Computed values for point defects in crystals that contain mercury: change in volume per atom and substitution energy

This table gives calculated values of the change in volume per atom and substitution energy for 9 point defects in crystals that contain mercury. The calculations were carried out with PBEsol in VASP.

\begin{tabular}{lrrrr}
\hline
crystal & crystal structure & defect & change in volume (\%) & substitution energy (eV) \\
\hline
HgCdSe2 & P3m1 & Au-doped, cell of 36 atoms & -0.762 & 1.87 \\
Cd2HgTeS2 & P3m1 & P-doped, cell of 24 atoms & -0.803 & 1.28 \\
MgHgTeSe & R3m & Cu-doped, cell of 28 atoms & -2.995 & 0.85 \\
Hg2TeSe & P3m1 & Au-doped, cell of 36 atoms & -1.193 & 0.79 \\
Zn3Hg2Te3S2 & R3m & Cu-doped, cell of 30 atoms & -1.276 & 0.78 \\
Ga2HgTe4 & I-4 & Cd-doped, cell of 35 atoms & 0.379 & 0.63 \\
Cd3HgSe4 & P3m1 & Ga-doped, cell of 32 atoms & -0.223 & 0.54 \\
Hg2AsI & R3m & Te-doped, cell of 28 atoms & 2.120 & -0.08 \\
Cu2HgSnS4 & I-42m & Ga-doped, cell of 32 atoms & -1.786 & -0.63 \\
\hline
\end{tabular}

Sorting the crystals by change in volume per atom reveals no consistent pattern in their substitution energy. The mean substitution energy is 1.23 eV among the 3 crystals that contain cadmium and 0.39 eV among those that do not. The highest substitution energy in the table belongs to Au-doped HgCdSe2 (1.87 eV), while Ga-doped Cu2HgSnS4 has the lowest (−0.63 eV). Defect energies here refer to neutral defects and to atoms exchanged with the pure elements.